Listed here are 7 point defects in crystals that contain silicon with their change in volume per atom and distance to the site's neighbours, calculated with HISS in the unnamed plane-wave code.

| crystal | crystal structure | defect | change in volume (%) | mean distance to neighbours (Å) |
|---|---|---|---|---|
| SiO2 | rutile | 12.5% Se | 5.72 | 1.940 |
| Si3N4 | P6_3/m | Au-doped, cell of 42 atoms | 1.68 | 2.013 |
| WSi2 | P6_222 | 2.78% Sn | 1.27 | 2.683 |
| Co3Si | P6_3/mmc | Ni-doped, cell of 24 atoms | 0.68 | 2.420 |
| Hf3Si2 | P4/mbm | 4.17% Nb | -0.73 | 2.731 |
| CdSiP2 | I-42d | Mo-doped, cell of 40 atoms | -0.86 | 2.394 |
| BaSi2 | CdI2 type | 16.7% Sc | -5.48 | 3.040 |

There is a tendency for the change in volume per atom to decrease as the distance to the site's neighbours increases. WSi2 with 2.78% Sn and Mo-doped CdSiP2 go against this tendency. The distance to the site's neighbours of WSi2 with 2.78% Sn is larger (2.683 Å against 2.394 Å), yet its change in volume per atom is larger (1.27 % against -0.86 %). The largest change in volume per atom in the table is that of SiO2 with 12.5% Se, 5.72 %. The smallest is that of BaSi2 with 16.7% Sc, -5.48 %.